Minimum optical phonon frequency, formation energy and shear modulus across crystals of three elements

Here we have 17 crystals of three elements, and for each one the table lists the minimum optical phonon frequency, formation energy and shear modulus, which we calculated with SevenNet-l3i5 in SevenNet.

| crystal | structure | min. optical phonon at Γ (cm⁻¹) | formation energy (eV/atom) | shear modulus (GPa) |
|---|---|---|---|---|
| BaZrO3 | cubic perovskite | 82.3 | -3.2320 | 88.45 |
| Fe2Co2Ni | R3m | 68.9 | 0.0473 | 82.80 |
| TaCo6W | P-6m2 | 72.8 | -0.2263 | 76.24 |
| Ti3MoSi4 | Pm | 140.8 | -0.7077 | 74.54 |
| TaCo2Ir | P4/mmm | 55.9 | -0.3835 | 68.98 |
| ScTaO4 | Pnc2 | 127.7 | -3.1742 | 67.28 |
| FeRuS4 | P2/m | 134.2 | -0.4808 | 65.38 |
| TiTaCo6 | P-6m2 | 71.5 | -0.2697 | 56.41 |
| CoPtSi2 | P2_1/m | 73.5 | -0.6326 | 50.37 |
| LaScO3 | R32 | 100.6 | -3.3920 | 49.81 |
| Ca2Nb2O7 | Cmc2_1 | 52.9 | -2.8334 | 46.39 |
| In8As3P5 | Pm | 43.4 | -0.2298 | 28.38 |
| Zr4CuHg | P4/mmm | 54.5 | -0.1335 | 21.10 |
| Ga3In2Sb5 | R3m | 23.4 | -0.1128 | 14.97 |
| BaSrAs | I4/mmm | 15.2 | -0.8263 | 11.42 |
| BiAsS4 | I4_1/a | 25.8 | -0.0127 | 9.15 |
| KNa2Se3 | Amm2 | 36.6 | -0.8772 | 8.88 |

Among these crystals, Ti3MoSi4 has the highest minimum optical phonon frequency, 140.8 cm⁻¹, while BaSrAs has the lowest, 15.2 cm⁻¹. So shear modulus and minimum optical phonon frequency tend to rise together, and a higher shear modulus generally means a higher minimum optical phonon frequency.

If you compare Fe2Co2Ni with FeRuS4, it goes against the trend. Fe2Co2Ni has the higher shear modulus (82.80 GPa against 65.38 GPa), and still its minimum optical phonon frequency (68.9 cm⁻¹) is lower than that of FeRuS4 (134.2 cm⁻¹). The 3 crystals that contain arsenic have a mean minimum optical phonon frequency of 28.1 cm⁻¹, and the rest have one of 78.3 cm⁻¹.